What follows is a table of 10 crystals of space group P-3m1. The minimum optical phonon frequency, Young's modulus, elastic constant C44 and Poisson's ratio in it were calculated at the PET-OMat-S level with UPET 0.3.1.

| crystal | min. optical phonon at Γ (cm⁻¹) | Young's modulus (GPa) | C44 (GPa) | Poisson's ratio |
|---|---|---|---|---|
| Zr2MoN3 | 135 | 235 | 172 | 0.3438 |
| CrNiP2 | 183 | 185 | 146 | 0.3063 |
| NbAlWC | 67 | 256 | 122 | 0.2648 |
| HfTaAlC | 54 | 254 | 113 | 0.2264 |
| CrFeSb2 | 135 | 140 | 88 | 0.2121 |
| Ta2Mo | 124 | 165 | 70 | 0.3681 |
| Ge2SnTe2Se | -85 | 66 | 43 | 0.2576 |
| MgPb2Te2Se | 42 | 55 | 29 | 0.2850 |
| NiAg | 49 | 100 | 28 | 0.3665 |
| BaSn2 | 85 | 41 | 24 | 0.2597 |

- Sorting by Poisson's ratio doesn't put the minimum optical phonon frequency values in any recognisable order for this table.
- The Poisson's ratio ranges from 0.2121 for CrFeSb2 up to 0.3681 for Ta2Mo.
- Although Ge2SnTe2Se and BaSn2 nearly match in Poisson's ratio (0.2576, 0.2597), their minimum optical phonon frequency values of -85 cm⁻¹ and 85 cm⁻¹ are clearly apart.

Keep in mind that a negative value among these phonon frequencies marks an imaginary frequency. When one shows up, the structure is not stable in this form.